Below are the band gaps of 11 crystals that contain gallium. They were calculated, not measured. The method was mBJ, and the program was VASP 6.6.1. Structures were not relaxed in this step. They had been relaxed beforehand with r2SCAN. Mean atomic masses come from the formulas alone. No calculation was needed for them.

| crystal | structure | mean atomic mass (u) | band gap (eV) |
|---|---|---|---|
| GaIn3As4 | P-43m | 89 | 0.7 |
| Sc2AlGaO6 | Cm | 28 | 4.4 |
| Ga2CdS4 | I-4 | 54 | 3.5 |
| AlGa3In2N6 | P31m | 46 | 2.4 |
| Ga2AsN | Cm | 57 | 1.4 |
| Mg2GaAgSe4 | I-42m | 68 | 2.6 |
| Ga2InP3 | Imm2 | 58 | 2.3 |
| GaAl3As4 | P-43m | 56 | 1.9 |
| AlGa2InO6 | Cm | 38 | 4.0 |
| GaIn3Hg2Se8 | C2 | 103 | 1.6 |
| Ga5B2N7 | R3m | 33 | 3.4 |

Sc2AlGaO6 has the largest band gap of the table, 4.4 eV. GaIn3As4 has the smallest, 0.7 eV. Where the band gap is larger, the mean atomic mass is mostly lower. Compare Mg2GaAgSe4 with GaAl3As4. Mg2GaAgSe4 has the larger band gap of the two, 2.6 eV against 1.9 eV. Its mean atomic mass is still higher, 68 u against 56 u. This pair is an exception. The 3 crystals that contain arsenic have a mean band gap of 1.3 eV. The others have a mean of 3.0 eV.